# Table of lattice parameter a and density of states near the Fermi level for crystals of space group P4/nmm

Listed below are 7 crystals of space group P4/nmm with their lattice parameter a and density of states near the Fermi level, as calculated with r2SCAN-L in VASP. Mean atomic masses were taken from the composition given by each formula and were not part of the calculated results.

```
crystal	a (Å)	mean atomic mass (u)	DOS within 0.2 eV of the Fermi level (states/eV per atom)
TiCu	3.1100	55.7	0.618
TaAlN	2.9304	74.0	0.412
CaCu2Sn2	4.3837	80.9	0.408
TiTaN	3.0695	80.9	0.832
TaCrN	3.0026	82.3	0.372
TaNbN	3.1405	96.0	0.575
TaMoN	3.0872	97.0	0.273
```

- The lattice parameter a ranged from 2.9304 Å for TaAlN to 4.3837 Å for CaCu2Sn2.
- The mean atomic mass and the lattice parameter a showed no evident connection among these crystals.
- Although the mean atomic mass of CaCu2Sn2 (80.9 u) was close to that of TaCrN (82.3 u), the lattice parameter a differed markedly between them, 4.3837 Å against 3.0026 Å.